### Maximum zone-centre phonon frequency without LO shift, volume per atom and minimum optical phonon frequency for crystals of four elements

The following table contains calculated maximum zone-centre phonon frequency without LO shift, volume per atom and minimum optical phonon frequency for 7 crystals of four elements. All calculations used PW91 and were run in SIESTA.

| crystal | structure | max. phonon at Γ, no LO shift (cm⁻¹) | volume per atom (Å³) | min. optical phonon at Γ (cm⁻¹) |
|---|---|---|---|---|
| CaLiAlF6 | P312 | 556.2 | 12.0 | 122 |
| TaAlWC | R3m | 683.9 | 14.3 | 120 |
| LuZnAlPd | F-43m | 217.4 | 17.4 | 103 |
| Ba2LaTi3O8 | P4/mmm | 533.6 | 13.6 | 78 |
| ZnCdSeS | P3m1 | 287.2 | 25.2 | 51 |
| AlIn3BiAs3 | Amm2 | 286.3 | 30.7 | 19 |
| RbLaCuO3 | Imm2 | 504.0 | 16.0 | -106 |

The values of volume per atom span the interval between 12.0 Å³, for CaLiAlF6, and 30.7 Å³, for AlIn3BiAs3. There is a general tendency for the maximum zone-centre phonon frequency without LO shift to decrease as the volume per atom increases. TaAlWC and CaLiAlF6 depart from this trend: TaAlWC has the larger volume per atom (14.3 Å³ against 12.0 Å³), yet its maximum zone-centre phonon frequency without LO shift is higher (683.9 cm⁻¹ against 556.2 cm⁻¹). Negative values in this table denote imaginary phonon frequencies, which indicate that the structure is not stable in this form.